# Crystals that contain titanium: densities of states at the Fermi level

We calculated the densities of states at the Fermi level of 13 crystals that contain titanium. The method was r2SCAN, and the program was VASP. Before these calculations, all structures had been relaxed with PBEsol. Unlike the other columns, the mean atomic mass follows directly from the formula.

```
crystal	DOS at the Fermi level (states/eV per atom)	mean atomic mass (u)
TiCu (WC type)	1.024	56
HfTi2NiSi4 (Pm)	0.528	56
TiNbO4 (Cmmm)	0.598	34
HfTiN (Pmn2_1)	0.436	80
TiTaPb2O6 (Fm-3m)	0.274	74
TiCu (R-3m)	1.102	56
Ca2TiTaO6 (Fm-3m)	0.207	40
TiNbSe4 (Cmmm)	0.517	76
TiCoCu2 (P4mm)	0.454	58
TiAs (P6_3/mmc)	0.667	61
TiNbSi3Ge (C2)	0.244	50
TiNi (P4/nmm)	1.086	53
TiMo3N4 (P-6m2)	0.440	49
```

The density of states at the Fermi level ranges from 0.207 states/eV per atom for Ca2TiTaO6 to 1.102 states/eV per atom for TiCu (R-3m). We see no clear link between the density of states at the Fermi level and the mean atomic mass in these data. Split the table in two. The 3 crystals that contain copper have a mean density of states at the Fermi level of 0.860 states/eV per atom. The remaining ones average 0.500 states/eV per atom.